This table holds the calculated net spin moments per atom of 10 crystals of space group C2/m that contain oxygen. The calculations were done in VASP at the PBEsol level. Keep in mind that the mean atomic mass comes from the chemical formula, not from the calculations.

```json
[
  {"crystal": "BaSrCo4O6", "mean atomic mass (u)": 46.39, "net moment per atom (μB)": 0.424},
  {"crystal": "TiNb2VO8", "mean atomic mass (u)": 34.38, "net moment per atom (μB)": 0.208},
  {"crystal": "Sr2NiTeO6", "mean atomic mass (u)": 45.75, "net moment per atom (μB)": 0.200},
  {"crystal": "Cu2As2O7", "mean atomic mass (u)": 35.36, "net moment per atom (μB)": 0.159},
  {"crystal": "Na2CoNiO4", "mean atomic mass (u)": 28.45, "net moment per atom (μB)": 0.125},
  {"crystal": "Sr4IrRuO8", "mean atomic mass (u)": 55.13, "net moment per atom (μB)": 0.099},
  {"crystal": "FeAgO2", "mean atomic mass (u)": 48.93, "net moment per atom (μB)": 0.000},
  {"crystal": "Na2Cu2TeO6", "mean atomic mass (u)": 36.06, "net moment per atom (μB)": 0.000},
  {"crystal": "MnFeO2", "mean atomic mass (u)": 35.70, "net moment per atom (μB)": 0.000},
  {"crystal": "LiCrO2", "mean atomic mass (u)": 22.73, "net moment per atom (μB)": 0.000}
]
```

There is no clear connection between the mean atomic mass and the net spin moment per atom of these crystals.